This table covers 11 crystals of three elements. Their band gap on the k-point mesh and maximum atomic spin moment were obtained from calculations with r2SCAN in VASP. All structures had been relaxed with PBE+U prior to the calculations reported here. Gaps under 0.1 eV are given as zero. Mean atomic masses in the table follow from the formulas and are not outputs of the calculations.

| crystal | gap on the k-point mesh (eV) | max. spin moment of an atom (μB) | mean atomic mass (u) |
|---|---|---|---|
| Mn2Ag2O3 (P4_32_12) | 0.46 | 4.40 | 53 |
| Cs2Mn3O4 (C2/c) | 1.54 | 4.39 | 55 |
| CsFe3F10 (Pma2) | 2.26 | 4.27 | 35 |
| Sr2Fe7F18 (P-1) | 1.13 | 3.69 | 34 |
| Cr2CuO4 (spinel) | 0.00 | 2.81 | 33 |
| SrCo4O7 (C2/c) | 0.43 | 2.77 | 36 |
| LiCr3O6 (P2) | 0.00 | 2.69 | 26 |
| TlCo2O3 (P-1) | 0.00 | 2.68 | 62 |
| Li5V2O6 (Cc) | 0.45 | 1.70 | 18 |
| RbV4O8 (Cm) | 0.14 | 1.68 | 32 |
| KNi2O3 (C2/m) | 0.00 | 1.23 | 34 |

Where the maximum atomic spin moment is larger, the band gap on the k-point mesh is usually larger too. Take Cr2CuO4 and Li5V2O6. The maximum atomic spin moment of Cr2CuO4 is larger, 2.81 μB against 1.70 μB, but its band gap on the k-point mesh, 0.00 eV, is smaller than that of Li5V2O6, 0.45 eV. Mn2Ag2O3 and Cs2Mn3O4 have nearly the same maximum atomic spin moment (4.40 μB and 4.39 μB) but clearly different values of the band gap on the k-point mesh, at 0.46 eV and 1.54 eV.